For each of the 9 films with (110) faces below, the electron affinity and ionisation energy were calculated with PW91, using Quantum ESPRESSO. Before these calculations, the structures had been relaxed using PBE.

```json
[
  {"crystal": "Cs2PtI2Br4(110)", "crystal structure": "–", "film": "8 Å, I at the surface", "electron affinity (eV)": 4.768, "ionisation energy (eV)": 5.781},
  {"crystal": "LiZnP(110)", "crystal structure": "–", "film": "14 Å, Li at the surface", "electron affinity (eV)": 3.015, "ionisation energy (eV)": 4.157},
  {"crystal": "SiGe(110)", "crystal structure": "zinc blende", "film": "11.9 Å, H-capped", "electron affinity (eV)": 3.531, "ionisation energy (eV)": 4.570},
  {"crystal": "NbN(110)", "crystal structure": "I4_1md", "film": "6.2 Å", "electron affinity (eV)": 2.835, "ionisation energy (eV)": 2.976},
  {"crystal": "MgSiN2(110)", "crystal structure": "I-42d", "film": "6.5 Å", "electron affinity (eV)": 2.933, "ionisation energy (eV)": 5.261},
  {"crystal": "Li5Zn7In2P7(110)", "crystal structure": "–", "film": "14 Å, In at the surface", "electron affinity (eV)": 3.089, "ionisation energy (eV)": 3.917},
  {"crystal": "Cs2PtBr6(110)", "crystal structure": "–", "film": "8 Å, Br at the surface", "electron affinity (eV)": 4.749, "ionisation energy (eV)": 6.411},
  {"crystal": "PbS(110)", "crystal structure": "rock salt", "film": "8.5 Å", "electron affinity (eV)": 3.306, "ionisation energy (eV)": 4.687},
  {"crystal": "GeSn(110)", "crystal structure": "zinc blende", "film": "11.0 Å, H-capped", "electron affinity (eV)": 4.267, "ionisation energy (eV)": 4.533}
]
```

The electron affinity ranges from 2.835 eV for NbN(110) to 4.768 eV for Cs2PtI2Br4(110). Where the ionisation energy is higher, the electron affinity is usually larger too, although the relation is not strict. The tendency does not hold for MgSiN2(110) and GeSn(110). Although MgSiN2(110) has a higher ionisation energy (5.261 eV, against 4.533 eV for GeSn(110)), its electron affinity of 2.933 eV is smaller than the 4.267 eV of GeSn(110).